Calculations with PBEsol in VASP gave the substitution energy and density of states near the Fermi level listed here. The table holds 7 rubidium-doped crystals.

| crystal | crystal structure | defect | substitution energy (eV) | DOS within 0.4 eV of the Fermi level (states/eV per atom) |
|---|---|---|---|---|
| CsO2 | I4/mmm | Rb-doped, cell of 24 atoms | 0.1 | 1.43 |
| K2Ag8Te3Se3 | Pmm2 | Rb-doped, cell of 32 atoms | 0.0 | 0.34 |
| BaIr2P2 | I4/mmm | Rb-doped, cell of 25 atoms | 1.4 | 0.43 |
| BaAl4 | I4/mmm | Rb-doped, cell of 25 atoms | 1.7 | 0.28 |
| BaRh2 | cubic Laves | Rb-doped, cell of 24 atoms | 2.5 | 1.49 |
| BaSrSi4 | P2/m | Rb-doped, cell of 24 atoms | 1.6 | 0.29 |
| Ba2SrSi6 | P-1 | Rb-doped, cell of 36 atoms | 1.7 | 0.32 |

Substitution energy does not tell us much about density of states near the Fermi level here. There is no clear pattern. The density of states near the Fermi level ranges from 0.28 states/eV per atom for Rb-doped BaAl4 to 1.49 states/eV per atom for Rb-doped BaRh2.

The defects are neutral. Their energies are for atoms exchanged with the pure elements.